For each of 8 crystals with the zinc-blende structure, the table gives maximum zone-centre phonon frequency without LO shift, effective electron mass and mean nearest-neighbour distance. Values are results of SCAN calculations carried out with VASP.

```
crystal  max. phonon at Γ, no LO shift (cm⁻¹)  electron mass (mₑ)  mean nearest-neighbour distance (Å)
AlSb                                   319.63                0.30                                 2.67
InP                                    295.21                0.07                                 2.55
AlAs                                   364.96                0.31                                 2.46
GaAs                                   262.78                0.04                                 2.45
AlP                                    440.03                0.32                                 2.37
GaP                                    359.89                0.32                                 2.36
SnC                                    565.80                0.07                                 2.19
SiC                                    789.24                0.29                                 1.88
```

At the upper end of the mean nearest-neighbour distance range is AlSb with 2.67 Å. At the lower end is SiC with 1.88 Å. Crystals with a larger mean nearest-neighbour distance tend to have a lower maximum zone-centre phonon frequency without LO shift, though not in every case. AlSb and GaAs do not follow this tendency. AlSb has the larger mean nearest-neighbour distance (2.67 Å against 2.45 Å), but its maximum zone-centre phonon frequency without LO shift (319.63 cm⁻¹) is higher than that of GaAs (262.78 cm⁻¹). Replacing one element by the next one down its group does not shift the mean nearest-neighbour distance in a consistent direction: AlP 2.37 Å, GaP 2.36 Å, InP 2.55 Å.